Calculated values of effective hole mass and formation energy are given below for 8 crystals that contain germanium. All were obtained with PBEsol in VASP.

```
crystal              hole mass (mₑ)  formation energy (eV/atom)
HfSi2GeO8 (C2/m)               1.47                      −2.645
Zn2Cd2Ge3SnO12 (R3)            3.11                      −1.579
Si2GeSnO8 (Pm)                 1.37                      −2.204
Si5GeN8 (F-43m)                0.77                      −1.034
Si3Ge11 (R3m)                  0.07                       0.009
Si3Ge3N8 (Imm2)                0.75                      −0.636
BeGeN2 (I-42d)                 0.54                      −0.776
HfSi2Ge4SnO16 (Cm)             1.44                      −2.196
```

A higher formation energy mostly goes with a smaller effective hole mass. The tendency does not hold for Zn2Cd2Ge3SnO12 compared with Si2GeSnO8. With formation energy values of −1.579 eV/atom and −2.204 eV/atom, their effective hole masses are 3.11 mₑ and 1.37 mₑ, so the effective hole mass of Zn2Cd2Ge3SnO12 is larger.

Among the 4 crystals that contain oxygen, the formation energy averages −2.156 eV/atom, against −0.609 eV/atom among the others. Values of the formation energy range from −2.645 eV/atom for HfSi2GeO8 to 0.009 eV/atom for Si3Ge11.